For 11 films that contain aluminium I calculated the mean nearest-neighbour distance, band gap and ionisation energy with PBE, running the calculations in VASP. The table lists the results.

| crystal | crystal structure | film | mean nearest-neighbour distance (Å) | band gap (eV) | ionisation energy (eV) |
|---|---|---|---|---|---|
| AlB2N3(010) | Cm | 5.3 Å | 1.526 | 2.51 | 5.22 |
| AlPO4(001) | P2_1 | 4.5 Å | 1.577 | 5.54 | 8.23 |
| AlGaO3(11-20) | R-3 | 7.4 Å | 1.857 | 2.23 | 7.03 |
| AlInCdO4(11-20) | R3m | 6.7 Å | 1.979 | 1.23 | 6.05 |
| Al2SeS(100) | Pmn2_1 | 9.4 Å | 2.309 | 1.06 | 5.18 |
| AlGa5P6(010) | Cm | 17.5 Å | 2.369 | 1.14 | 5.39 |
| Al4GaAs4P(11-20) | R3m | 4.0 Å | 2.387 | 1.91 | 5.61 |
| Al2Ga2InAs5(11-20) | R3m | 4.1 Å | 2.448 | 1.73 | 5.35 |
| Al2GaSbAs2(010) | – | 12 Å, Sb at the surface | 2.492 | 0.58 | 4.57 |
| Al3SbAs2(100) | I-4m2 | 8.3 Å | 2.502 | 0.81 | 4.97 |
| AlInSbP(11-20) | R3m | 8.5 Å | 2.525 | 0.92 | 4.91 |

Most crystals with a higher ionisation energy also come out with a larger band gap. AlInCdO4(11-20) has a higher ionisation energy than AlB2N3(010) (6.05 eV against 5.22 eV), yet its band gap is smaller (1.23 eV against 2.51 eV). I split the table into the 3 crystals that contain oxygen and the others. The mean ionisation energy is 7.10 eV for the first group and 5.15 eV for the second. Of all the crystals here, AlPO4(001) has the highest ionisation energy (8.23 eV) and Al2GaSbAs2(010) the lowest ionisation energy (4.57 eV).